Gap between filled and empty levels and maximum atomic spin moment of point defects in crystals that contain fluorine

This table brings together 14 point defects in crystals that contain fluorine and their gap between filled and empty levels and maximum atomic spin moment. The numbers come from HSE06@PBE calculations run in GPAW. Before these calculations, all structures were relaxed with PBEsol.

```
crystal   crystal structure                                                                   defect  gap between filled and empty levels (eV)  max. spin moment of an atom (μB)
PbClF                  Pmmn  F interstitial, −2% biaxial strain in the (100) plane, cell of 25 atoms                                     0.764                             0.260
PbBrF                P4/nmm                                               Te-doped, cell of 24 atoms                                     0.797                             0.303
ZrHfN2F2              P-4m2                                              F vacancy, cell of 23 atoms                                     1.065                             0.090
Cs2HF                  R-3m                                              H vacancy, cell of 27 atoms                                     1.115                             0.013
PbF2                   Pnma                                               Ga-doped, cell of 24 atoms                                     1.569                             0.333
NaAgF2                   Pm                                                                  8.33% O                                     1.839                             0.374
CsHClF                 Ima2                                                S-doped, cell of 32 atoms                                     2.127                             0.425
GaF3                   R-3c                                                                  16.7% S                                     2.208                             0.489
AlF3                   Cmcm                                F vacancy (site 1 of 4), cell of 23 atoms                                     2.209                             0.097
K2PtF6                P-3m1                                                                  16.7% O                                     2.225                             0.385
MoF3                   R-3c                                                W-doped, cell of 32 atoms                                     2.880                             2.347
MgCdF4                 Cmmm                         12.5% O, +1.5% biaxial strain in the (010) plane                                     3.420                             0.523
LiF                  I4/mmm                         6.25% O, −1.6% biaxial strain in the (001) plane                                     3.535                             0.483
LiAsF6                  R-3                                         F interstitial, cell of 33 atoms                                     4.456                             0.560
```

No crystal here goes above the maximum atomic spin moment of W-doped MoF3, which is 2.347 μB, or below that of the H vacancy in Cs2HF, which is 0.013 μB. A larger maximum atomic spin moment mostly goes with a larger gap between filled and empty levels here, although the trend is not strict. The F interstitial in PbClF goes against this: its maximum atomic spin moment is larger than that of the H vacancy in Cs2HF (0.260 μB against 0.013 μB), yet its gap between filled and empty levels is smaller (0.764 eV against 1.115 eV). Ga-doped PbF2 and the F vacancy in AlF3 also go against the trend: Ga-doped PbF2 has the larger maximum atomic spin moment (0.333 μB against 0.097 μB), yet its gap between filled and empty levels of 1.569 eV is smaller than the 2.209 eV of the F vacancy in AlF3.